I computed the defect formation energy and maximum gap near the Fermi level of 14 gallium interstitials at the PBEsol level with Quantum ESPRESSO, and the table below summarizes the values.

| crystal | crystal structure | defect | defect formation energy (eV) | max. gap near the Fermi level (eV) |
|---|---|---|---|---|
| AlGaIn4N6 | P3m1 | Ga interstitial, cell of 37 atoms | 3.41 | 0.54 |
| AlGa2P3 | P3m1 | Ga interstitial, cell of 37 atoms | 2.56 | 1.12 |
| AlGaIn2P4 | P3m1 | Ga interstitial, cell of 33 atoms | 2.28 | 0.86 |
| GaInO3 | P6_3/mmc | Ga interstitial, cell of 31 atoms | 4.09 | 0.91 |
| Ga2CS | Cm | Ga interstitial, +3.6% biaxial strain in the (10-10) plane, cell of 33 atoms | 2.66 | 0.47 |
| Sc5GaN6 | Amm2 | Ga interstitial, cell of 25 atoms | 4.13 | 0.21 |
| GaAs | wurtzite | Ga interstitial, cell of 37 atoms | 2.61 | 0.35 |
| Al4GaP5 | Imm2 | Ga interstitial, cell of 31 atoms | 3.14 | 0.72 |
| GaN | wurtzite | Ga interstitial, +1% biaxial strain in the (0001) plane, cell of 37 atoms | 9.32 | 0.64 |
| Sc2GaInO6 | R3 | Ga interstitial, cell of 41 atoms | 5.37 | 2.10 |
| GaAlP2 | R3m | Ga interstitial, cell of 29 atoms | 3.32 | 0.53 |
| GaAl3N4 | P3m1 | Ga interstitial, cell of 33 atoms | 9.08 | 1.23 |
| GaP | zinc blende | Ga interstitial, cell of 33 atoms | 3.70 | 0.59 |
| GaIn5N6 | P3m1 | Ga interstitial, cell of 37 atoms | 3.23 | 0.39 |

The Ga interstitial in Sc2GaInO6 has the largest maximum gap near the Fermi level in the table, at 2.10 eV, while the smallest maximum gap near the Fermi level, 0.21 eV, belongs to the Ga interstitial in Sc5GaN6. I could not identify a clear trend linking the defect formation energies to the maximum gaps near the Fermi level in this set. Although their defect formation energies are almost equal, at 2.56 eV for the Ga interstitial in AlGa2P3 and 2.61 eV for the Ga interstitial in GaAs, the maximum gap near the Fermi level differs clearly: 1.12 eV against 0.35 eV.

Each defect is neutral. Atoms added or removed are exchanged with the pure elements, and the energies are given on that basis.